### Crystals of space group R-3: mean nearest-neighbour distance and maximum atomic spin moment

We calculated the mean nearest-neighbour distance and maximum atomic spin moment of 8 crystals of space group R-3 with PBE, using VASP, and collected the results in the table.

\begin{tabular}{lrr}
\hline
crystal & mean nearest-neighbour distance (Å) & max. spin moment of an atom (μB) \\
\hline
MgMnC2O6 & 1.473 & 4.526 \\
MnCoC2O6 & 1.472 & 4.475 \\
Mn3SO6 & 1.837 & 4.442 \\
BaCo2P2O8 & 1.739 & 2.599 \\
Ca2LaFeO6 & 2.037 & 2.402 \\
Sr2YRuO6 & 2.113 & 1.983 \\
FeCu5Sn6 & 2.599 & 1.864 \\
K2LiOs2O6 & 2.164 & 0.375 \\
\hline
\end{tabular}

As a rule, the larger the mean nearest-neighbour distance, the smaller the maximum atomic spin moment, though not without exceptions. One pair that goes against it is MgMnC2O6 (mean nearest-neighbour distance 1.473 Å, maximum atomic spin moment 4.526 μB) and MnCoC2O6 (mean nearest-neighbour distance 1.472 Å, maximum atomic spin moment 4.475 μB). MgMnC2O6 has the larger mean nearest-neighbour distance, yet its maximum atomic spin moment is larger. The largest maximum atomic spin moment in the table belongs to MgMnC2O6 (4.526 μB), the smallest to K2LiOs2O6 (0.375 μB). Averaged over the 3 crystals that contain manganese, the maximum atomic spin moment is 4.481 μB. The remaining crystals average 1.845 μB. Whether all of these crystals can be made is beyond what such calculations show, and some are only known on paper.